Computed effective electron mass and minimum direct gap for crystals that contain zinc

The following table contains calculated values of the effective electron mass and minimum direct gap for 18 crystals that contain zinc. The calculations were performed in SIESTA with optB88-vdW. The mean atomic mass listed in the table is obtained from the formula and not from the calculations. These results do not indicate whether each crystal can actually be made, and some of the crystals exist only on paper.

| crystal | structure | electron mass (mₑ) | minimum direct gap (eV) | mean atomic mass (u) |
|---|---|---|---|---|
| ZnCdSe2 | P-3m1 | 0.10 | 0.86 | 83.9 |
| MgZn2CdO4 | Pm | 0.18 | 0.91 | 41.4 |
| Zn2CdSe2S | I-4m2 | 0.10 | 1.09 | 72.2 |
| MgZn5O6 | R3 | 0.20 | 1.34 | 37.3 |
| Zn3SeS2 | P3m1 | 0.14 | 1.38 | 56.5 |
| ZnBeTeSe | P3m1 | 0.14 | 1.50 | 70.2 |
| Mg2Zn3O5 | Imm2 | 0.25 | 1.61 | 32.5 |
| Zn5SeS4 | I-4m2 | 0.15 | 1.81 | 53.4 |
| CaZnO2 | P-4m2 | 0.26 | 1.83 | 34.4 |
| Zn2CdGeO4 | Pm | 1.08 | 1.84 | 47.5 |
| MgZn2Se2S | I-4m2 | 0.15 | 1.97 | 57.5 |
| MgZnO2 | P-4m2 | 0.26 | 2.06 | 30.4 |
| Mg2Zn2SeS3 | Amm2 | 0.19 | 2.16 | 44.3 |
| Zn2GaPN4 | I-4 | 0.28 | 2.96 | 35.9 |
| Sc4ZnCdO8 | F-43m | 0.39 | 3.04 | 34.7 |
| ZnAl4CdO8 | F-43m | 0.31 | 3.20 | 29.6 |
| Mg2ZnO3 | I4/mmm | 0.29 | 3.27 | 27.0 |
| Zn2AlPN4 | I-4 | 0.32 | 3.53 | 30.6 |

A mean effective electron mass of 0.14 mₑ is obtained for the 7 crystals that contain selenium, against 0.35 mₑ for all others. The data indicate that effective electron mass and mean atomic mass tend to move in opposite directions. A larger effective electron mass is mostly accompanied by a lower mean atomic mass. The tendency is not followed by Zn2CdGeO4 and Mg2Zn3O5. Here Zn2CdGeO4 has the larger effective electron mass, 1.08 mₑ compared with 0.25 mₑ, while its mean atomic mass of 47.5 u is higher than the value of 32.5 u for Mg2Zn3O5. The results for Sc4ZnCdO8 and MgZnO2 do not follow the tendency either. Sc4ZnCdO8 shows the larger effective electron mass of the two (0.39 mₑ compared with 0.26 mₑ), whereas its mean atomic mass, at 34.7 u, is higher than the value of 30.4 u obtained for MgZnO2.